Calculated minimum optical phonon frequency and Young's modulus of crystals that contain germanium

For 8 crystals that contain germanium, minimum optical phonon frequency and Young's modulus were calculated with PET-MAD-S 1.6+D3(BJ), using UPET.

```
crystal            min. optical phonon at Γ (cm⁻¹)  Young's modulus (GPa)
TiSi4GeN8 (F-43m)                              267                    440
Mg2GeSnN4 (Pc)                                 134                    196
Ru4SiGe3 (R3)                                  111                    186
Si4GeSnN8 (Pm)                                  92                    235
InGeTe3 (R-3)                                   39                     37
GeBiTe3 (P-31m)                                 29                     34
GeSnSe3S (P3m1)                                 26                     46
Ge2Sn2Se7S (Cm)                                 24                     46
```

Crystals with a higher minimum optical phonon frequency mostly have a higher Young's modulus as well. An exception: GeBiTe3 has a higher minimum optical phonon frequency than Ge2Sn2Se7S (29 cm⁻¹ against 24 cm⁻¹), while its Young's modulus is lower (34 GPa against 46 GPa).